### Results for crystals of space group Cmcm: density, volume per atom and effective electron mass

Every value in the table below is a calculated one: Quantum ESPRESSO was used with PBEsol to obtain the density, volume per atom and effective electron mass of 13 crystals of space group Cmcm.

```
crystal	density (g/cm³)	volume per atom (Å³)	electron mass (mₑ)
Mg3VN3	3.33	11.811	0.18
SrZnSO	4.88	17.104	0.25
AgBiTeCl2	6.17	27.749	0.26
K2AuAs	5.10	28.491	0.27
Al2SnO5	4.75	11.052	0.38
CsCuSe2	3.89	37.801	0.50
Li2TeO4	4.11	11.852	0.54
RbClO4	2.59	19.758	0.61
Li4SiO4	2.46	8.974	0.62
NaICl2O2	3.26	21.455	0.95
Y3NbO7	5.51	12.920	0.98
KAgO2	3.97	18.727	1.07
Y3ReO8	6.65	12.094	1.69
```

Y3ReO8 stands out with the largest effective electron mass in the table (1.69 mₑ), while the smallest effective electron mass belongs to Mg3VN3 (0.18 mₑ). We looked for a connection between effective electron mass and volume per atom in these data but found none that is clear.